The table lists the band gap and effective hole mass of 14 crystals of three elements, calculated with rev-vdW-DF2 in VASP 6.6.1. Each structure was first relaxed with r2SCAN. The mean atomic mass follows directly from the formula.

\begin{tabular}{lrrrr}
\hline
crystal & structure & mean atomic mass (u) & band gap (eV) & hole mass (mₑ) \\
\hline
Al2BP3 & P3m1 & 26.28 & 1.05 & 0.345 \\
Ga2BP3 & P3m1 & 40.53 & 0.89 & 0.240 \\
Si9Ge2Sn & Cm & 43.06 & 0.33 & 0.193 \\
AlIn3N4 & Pm & 53.43 & 0.37 & 0.171 \\
CsAlS2 & C2/c & 56.00 & 3.33 & 1.914 \\
Zn2SeS & P3m1 & 60.45 & 1.41 & 0.314 \\
AlIn3P4 & Pm & 61.92 & 1.03 & 0.219 \\
CsGaS2 & C2/c & 66.69 & 3.04 & 2.147 \\
ZnAu2O4 & I4\_1/a & 74.76 & 1.36 & 0.854 \\
Zn2TeSe & P3m1 & 84.33 & 0.40 & 0.189 \\
Zr3HfSe8 & P1 & 90.33 & 0.62 & 0.287 \\
ZrHfSe4 & Pc & 97.60 & 0.68 & 0.281 \\
ZrHf3Se8 & P1 & 104.87 & 0.67 & 0.269 \\
CdPbSe2 & P6\_3mc & 119.39 & 1.02 & 1.236 \\
\hline
\end{tabular}

Where the effective hole mass is larger, the band gap tends to be larger too. Zr3HfSe8 goes against this: its effective hole mass is larger than that of AlIn3P4 (0.287 mₑ against 0.219 mₑ), yet its band gap is smaller (0.62 eV against 1.03 eV). At the extremes of effective hole mass stand CsGaS2 with 2.147 mₑ and AlIn3N4 with 0.171 mₑ. The 3 crystals that contain sulfur have a mean effective hole mass of 1.458 mₑ, the others one of 0.389 mₑ.